# Calculated ionisation energy and band gap for a set of films with (11-20) faces

The ionisation energy and band gap of 8 films with (11-20) faces were determined by r2SCAN+D3(BJ) calculations in VASP and are presented below. Prior to these calculations, all structures had been relaxed using PBE.

```
crystal           crystal structure    film  ionisation energy (eV)  band gap (eV)
Li4BrCl3(11-20)                R-3m   9.3 Å                     6.7          5.337
Mg2SeS(11-20)                  P3m1   6.2 Å                     6.4          3.549
CdS(11-20)                NiAs type  15.3 Å                     6.3          1.487
MgCd4Se5(11-20)                 R3m   8.7 Å                     6.1          1.951
Al2Ga3P5(11-20)                 R3m   5.8 Å                     5.8          0.769
Al4SbAsP2(11-20)                R3m   8.1 Å                     5.4          1.172
AlGa4Sb5(11-20)                 R3m   8.8 Å                     4.8          0.829
Li3As(11-20)                 P6/mmm  11.3 Å                     4.1          1.149
```

In general, the band gap is larger where the ionisation energy is higher, although the relation is not strict. A counterexample is given by Al2Ga3P5(11-20) and Li3As(11-20). With an ionisation energy of 5.8 eV, Al2Ga3P5(11-20) exceeds Li3As(11-20) (4.1 eV) in this respect, but its band gap, 0.769 eV, is smaller than the 1.149 eV found for Li3As(11-20). The comparison of Mg2SeS(11-20) with CdS(11-20) is instructive: the ionisation energy is practically equal (6.4 eV versus 6.3 eV), while the band gap differs clearly (3.549 eV versus 1.487 eV).